Crystals of space group C2/m: band gap, density and mean nearest-neighbour distance

For 21 crystals of space group C2/m, the band gap, density and mean nearest-neighbour distance given below were calculated at the r2SCAN level using the unnamed code. The mean atomic mass column follows from the formulas and is not an outcome of the calculations. The calculations say nothing about whether each of these crystals can be produced. A number of them exist on paper only.

```
crystal      band gap (eV)  density (g/cm³)  mean nearest-neighbour distance (Å)  mean atomic mass (u)
MgSiO3                 5.5             3.34                                 1.70                 20.08
Al5Ni                  0.0             3.69                                 2.70                 32.27
Mn2As2O7               1.1             4.44                                 1.76                 33.79
Na2CoSnO4              1.3             5.27                                 2.16                 35.95
MgZn4O5                2.1             6.30                                 2.12                 36.58
Ti5Nb2N7               0.0             6.29                                 2.12                 37.37
Mg2TaN3                1.5             7.23                                 2.13                 45.26
ZrSnO4                 4.0             5.23                                 2.00                 45.66
Y3Sc2InN6              1.1             5.78                                 2.30                 46.29
GeSn3O8                1.8             6.79                                 1.96                 46.40
Nb2VN3                 0.0             7.65                                 2.12                 46.46
Ca3Zr2HfN6             0.8             5.93                                 2.30                 47.10
Si3Sn                  0.4             3.62                                 2.41                 50.74
YS2                    2.2             3.69                                 2.51                 51.01
TiMo2SnS8              0.0             4.14                                 2.43                 51.25
WMo3N4                 0.0            10.94                                 2.16                 65.96
Ge3Se2S                0.0             5.29                                 2.74                 67.98
Cs2InCuO2              0.0             4.27                                 2.31                 79.36
Ti2V2WMo               0.0             8.37                                 2.67                 79.57
GeSn2Te2Se2            0.0             6.05                                 2.88                103.31
SnPb3Se4               0.3             7.58                                 3.05                132.02
```

The largest mean nearest-neighbour distance in the table belongs to SnPb3Se4 (3.05 Å). The smallest belongs to MgSiO3 (1.70 Å). Mean atomic mass and mean nearest-neighbour distance broadly go together in this set, with a higher mean atomic mass usually matched by a larger mean nearest-neighbour distance. The tendency does not hold for Nb2VN3 compared with Al5Ni. Although the mean atomic mass of Nb2VN3 is higher, 46.46 u as opposed to 32.27 u, its mean nearest-neighbour distance of 2.12 Å is smaller than the 2.70 Å of Al5Ni.